Below are the elastic constant C33, band gap and mean nearest-neighbour distance of 11 crystals that contain nitrogen. These were computed, not measured. We used r2SCAN as run in VASP 6.6.1. The mean atomic mass was not a result of the calculations. It followed from the formula.

| crystal | C33 (GPa) | band gap (eV) | mean nearest-neighbour distance (Å) | mean atomic mass (u) |
|---|---|---|---|---|
| YSc2N3 (P-3m1) | 408 | 0.373 | 2.307 | 36.8 |
| ZrN (NiAs type) | 546 | 0.000 | 2.295 | 52.6 |
| YSc4N5 (I4/m) | 387 | 0.427 | 2.230 | 33.9 |
| TaMoN2 (P-6m2) | 748 | 0.000 | 2.207 | 76.2 |
| HfTiN2 (P4/mmm) | 632 | 0.000 | 2.198 | 63.6 |
| TiNbN2 (P4/mmm) | 657 | 0.000 | 2.162 | 42.2 |
| TiMoN2 (P4/mmm) | 603 | 0.000 | 2.137 | 43.0 |
| Sc3AlN4 (P4/mmm) | 419 | 0.502 | 2.120 | 27.2 |
| Ga2InN3 (P3m1) | 358 | 0.784 | 1.972 | 49.4 |
| VN (wurtzite) | 528 | 0.000 | 1.860 | 32.5 |
| AlSiCN (P3m1) | 460 | 3.880 | 1.846 | 20.3 |

A higher elastic constant C33 generally went with a smaller band gap. This was a tendency, not a strict rule. The tendency failed for AlSiCN and YSc4N5. AlSiCN had a higher elastic constant C33 (460 GPa against 387 GPa). But its band gap of 3.880 eV was larger than the 0.427 eV of YSc4N5. TaMoN2 had the highest elastic constant C33 in the table, 748 GPa. Ga2InN3 had the lowest, 358 GPa. The mean elastic constant C33 was 405 GPa for the 3 crystals that contain scandium. It was 566 GPa for all other crystals.